Volume per atom and density of crystals that contain nitrogen

We calculated the volume per atom and density of 10 crystals that contain nitrogen with MS2. The calculations were run in VASP. The results are in the table.

```
crystal,structure,volume per atom (Å³),density (g/cm³)
LaN,rock salt,18.339,6.92
Y2ScInN4,I-4m2,13.352,6.12
Ge3N4,P6_3/m,12.686,5.12
YSc8InN10,P-1,11.894,4.91
AlGaAsN,R3m,16.553,4.66
GaBPN,Pmn2_1,11.552,4.51
GaAl3N4,P-43m,10.571,4.06
SrMg2N2,P-3m1,14.286,3.82
AlB2N3,I-4m2,7.245,3.46
Al2B2PN3,Pmm2,9.470,3.26
```

In most cases, a higher density goes with a larger volume per atom. There may be exceptions. An exception is YSc8InN10. Its density is higher than that of SrMg2N2, at 4.91 g/cm³ against 3.82 g/cm³. Its volume per atom is smaller, though, at 11.894 Å³ against 14.286 Å³. The same happens with Y2ScInN4 and AlGaAsN. Y2ScInN4 has a higher density than AlGaAsN, 6.12 g/cm³ compared with 4.66 g/cm³. Its volume per atom is smaller, though: 13.352 Å³ compared with 16.553 Å³. To get the density, divide the mean atomic mass by the volume per atom. If the mass is in u and the volume in Å³, the result times 1.6605 is in g/cm³. The highest density belongs to LaN, with 6.92 g/cm³. The lowest density belongs to Al2B2PN3, with 3.26 g/cm³. We split the table into two groups. The 4 crystals that contain aluminium have a mean density of 3.86 g/cm³. The others average 5.23 g/cm³.